## Crystals that contain oxygen: volume per atom, birefringence and minimum optical phonon frequency

Below you will find 6 crystals that contain oxygen. Their volume per atom, birefringence and minimum optical phonon frequency were computed with LDA in VASP 6.6.1.

```
crystal               volume per atom (Å³)  birefringence, extraordinary less ordinary index  min. optical phonon at Γ (cm⁻¹)
Sc2AlGaO6 (P-6m2)                    10.40                                            −0.068                              128
ZrO2 (I4_1/amd)                      13.97                                            −0.048                              117
La2AlGaO6 (R-3)                      10.96                                            −0.039                               29
CeTeO (half-Heusler)                 23.65                                             0.000                             −127
Ba2CaTeO6 (I4/m)                     14.27                                             0.007                               23
Hf2SiSnO8 (I-4m2)                    11.58                                             0.129                               58
```

CeTeO comes out on top in volume per atom, at 23.65 Å³, while Sc2AlGaO6 sits at the bottom with 10.40 Å³. On the whole, a higher minimum optical phonon frequency goes with a smaller volume per atom in this table. Expect some exceptions. Not every pair follows this. For ZrO2 the minimum optical phonon frequency is 117 cm⁻¹ and the volume per atom is 13.97 Å³. For La2AlGaO6 they are 29 cm⁻¹ and 10.96 Å³. So the higher minimum optical phonon frequency here comes with the larger volume per atom. In the table below, a negative phonon frequency stands for an imaginary one. An imaginary frequency means the structure is not stable in this form.